Here we collect 13 crystals that contain oxygen. For each, the Young's modulus and mean nearest-neighbour distance were calculated with SevenNet-0+D3(BJ), using SevenNet 0.13.0.

| crystal | structure | Young's modulus (GPa) | mean nearest-neighbour distance (Å) |
|---|---|---|---|
| InAsO4 | P3_121 | 21.90 | 1.78 |
| Cs2CdS2O6 | R-3m | 22.65 | 1.91 |
| TiSi3Sn2O12 | P2 | 38.22 | 1.70 |
| Li2HgGeO4 | C222_1 | 59.20 | 1.88 |
| In2Cd3GeO8 | Cm | 67.35 | 2.05 |
| NaGaO2 | Pna2_1 | 78.94 | 1.96 |
| HfGeO4 | C2/m | 95.68 | 1.85 |
| GaInCu2O4 | Pmma | 99.92 | 1.91 |
| Mg3Zn4CdO8 | Pm | 101.94 | 1.99 |
| MgZnIn4O8 | F-43m | 130.10 | 2.08 |
| KScSn2O6 | Amm2 | 146.20 | 2.10 |
| Ba2HfPbO6 | P4/mmm | 200.47 | 2.28 |
| TiO2 | rutile | 238.61 | 1.96 |

The mean nearest-neighbour distance ranges from 1.70 Å for TiSi3Sn2O12 up to 2.28 Å for Ba2HfPbO6. Crystals with a larger mean nearest-neighbour distance mostly have a higher Young's modulus as well, although this is a tendency rather than a strict rule. Not every pair follows this. Although In2Cd3GeO8 has a larger mean nearest-neighbour distance than GaInCu2O4 (2.05 Å against 1.91 Å), its Young's modulus is lower (67.35 GPa against 99.92 GPa). MgZnIn4O8 and TiO2 form a further exception. The mean nearest-neighbour distance of MgZnIn4O8 is larger (2.08 Å against 1.96 Å for TiO2), while the Young's modulus of MgZnIn4O8 is lower, with 130.10 GPa against 238.61 GPa.